Calculations with r2SCAN+D3(BJ) in VASP gave the band gaps of 9 crystals of space group P4/mmm that contain tin shown in the table. The calculations use structures previously relaxed with PBEsol. The column for mean atomic mass is computed from the formula alone.

| crystal | mean atomic mass (u) | band gap (eV) |
|---|---|---|
| InAg6Sn | 110 | 0.0 |
| InAu6Sn | 177 | 0.0 |
| Cs2GeSnBr6 | 94 | 0.0 |
| Cs2GeSnCl6 | 67 | 0.4 |
| Cs2CdSnCl6 | 71 | 0.4 |
| Ba2GeSnO6 | 56 | 0.7 |
| Cs2SnPbCl6 | 80 | 1.4 |
| BaSn2PbO6 | 68 | 2.0 |
| SrCaSn2O6 | 46 | 2.4 |

The data show a general tendency for band gap to fall as mean atomic mass rises. Cs2SnPbCl6 departs from the tendency relative to Cs2GeSnCl6: mean atomic mass 80 u against 67 u, band gap 1.4 eV against 0.4 eV. Its band gap is thus larger although its mean atomic mass is higher. Cs2GeSnCl6 and BaSn2PbO6 have nearly the same mean atomic mass (67 u and 68 u) but clearly different band gap (0.4 eV and 2.0 eV).